## Computed volume per atom and band gap of crystals of space group P3m1

We calculated volume per atom and band gap for 11 crystals of space group P3m1 with revPBE+D3(BJ) in VASP, and the results are collected in the table below. The mean atomic mass in the table is not a calculated result. It follows directly from the formula.

| crystal | volume per atom (Å³) | band gap (eV) | mean atomic mass (u) |
|---|---|---|---|
| Li2BrCl | 21.49 | 5.6 | 32.3 |
| SrGaGeH | 18.63 | 0.5 | 57.7 |
| Al2Ga3InAs6 | 23.43 | 0.4 | 69.0 |
| Al2Ga3InN6 | 11.75 | 0.8 | 38.5 |
| Al2Ga3InP6 | 20.72 | 1.1 | 47.0 |
| Si3GeO8 | 18.35 | 4.5 | 23.7 |
| MgZn5O6 | 12.10 | 1.1 | 37.3 |
| SiGe3 | 22.13 | 0.3 | 61.5 |
| BaAlSiH | 20.16 | 0.7 | 48.4 |
| Al2GaAs3 | 22.46 | 1.3 | 58.1 |
| SiGe3O8 | 20.76 | 2.8 | 31.2 |

The largest band gap in the table belongs to Li2BrCl, at 5.6 eV, and the smallest to SiGe3, at 0.3 eV. In most cases a higher mean atomic mass goes along with a smaller band gap. Al2GaAs3 and Al2Ga3InN6 are a case where it does not hold. Al2GaAs3 has 58.1 u for mean atomic mass and Al2Ga3InN6 has 38.5 u, yet the band gap of Al2GaAs3 is larger, at 1.3 eV against 0.8 eV.